# The band gaps of crystals that contain gallium

For 10 crystals that contain gallium, the table gives the band gaps as calculated with revPBE. The calculations were run in GPAW. The crystal structures used here were relaxed beforehand with PBEsol. The mean atomic mass in the table is not a result of the calculations. It follows directly from the chemical formula.

```
crystal	structure	band gap (eV)	mean atomic mass (u)
GaCuSeO	R3m	0.000	57
ScGaAs2O8	P-4	4.025	33
Ga3InSb4	P-43m	0.000	101
V3Ga2N	P4_132	0.000	51
Ga4In2As3P3	Cm	0.677	69
ScGaP2O8	P-4	5.130	25
AlGa5As3P3	Pmm2	1.403	58
AlGaCu2O4	P-31m	1.500	36
Ga2O3	R-3c	2.821	37
AlGaSbN	Pmm2	0.000	58
```

Taken together, the 5 crystals in the table that contain oxygen have a mean band gap of 2.695 eV. For the other crystals, the mean is 0.416 eV. Across most of the table, the crystals with a larger band gap are the ones with a lower mean atomic mass. GaCuSeO and Ga4In2As3P3 are one counterexample. The band gap of Ga4In2As3P3 (0.677 eV) is larger than that of GaCuSeO (0.000 eV), but the mean atomic mass of Ga4In2As3P3 (69 u) is higher than that of GaCuSeO (57 u).